Here is a table of 7 films with (11-20) faces with their surface energy and work function, all calculated with PBE in SIESTA.

| crystal | crystal structure | film | surface energy (J/m²) | work function (eV) |
|---|---|---|---|---|
| Zn3Ag(11-20) | P-6m2 | 4.3 Å | 1.2 | 3.5 |
| NiTe2(11-20) | CdI2 type | 5.8 Å | 0.6 | 4.7 |
| MoN(11-20) | WC type | 10.0 Å | 2.0 | 4.1 |
| CrSb(11-20) | NiAs type | 8.0 Å | 1.0 | 4.5 |
| NaTiO2(11-20) | R-3m | 7.5 Å | 1.1 | 1.4 |
| NbAl(11-20) | WC type | 8.8 Å | 1.9 | 3.5 |
| FeCuSe2(11-20) | P3m1 | 3.9 Å | 0.4 | 5.2 |

On the whole, the work function goes down as the surface energy goes up: where the surface energy is higher, the work function is usually smaller. MoN(11-20) goes against this. Its surface energy is higher than that of NaTiO2(11-20) (2.0 J/m² against 1.1 J/m²), yet its work function is larger (4.1 eV against 1.4 eV). At the top end of the surface energy column sits MoN(11-20) with 2.0 J/m². At the bottom end sits FeCuSe2(11-20) with 0.4 J/m².